# Values of volume per atom, electronic permittivity and static permittivity in a set of crystals of three elements

Below are PBEsol values of volume per atom, electronic permittivity and static permittivity for 7 crystals of three elements, all calculated with VASP.

```
crystal               volume per atom (Å³)  electronic relative permittivity  static relative permittivity
CsAg2I3 (Cmcm)                       38.59                              4.32                             8
NaSrP (half-Heusler)                 28.34                              6.10                            10
MgHfO3 (R32)                         11.35                              4.01                            15
RbGeCl3 (P2_1/m)                     30.17                              3.14                             7
LaCuO2 (P6_3/mmc)                    17.69                              4.92                            12
SrCaO2 (P-6m2)                       15.09                              4.00                            14
LiAsO3 (R-3)                          9.64                              3.62                            11
```

Values of volume per atom range from 9.64 Å³ for LiAsO3 to 38.59 Å³ for CsAg2I3. In most cases, the larger the volume per atom, the lower the static permittivity.

Compared with LiAsO3, SrCaO2 has a larger volume per atom (15.09 Å³ versus 9.64 Å³) and yet a higher static permittivity (14 versus 11). Grouping the crystals by whether they contain oxygen gives a mean volume per atom of 13.44 Å³ for the 4 that do and 32.37 Å³ for the others.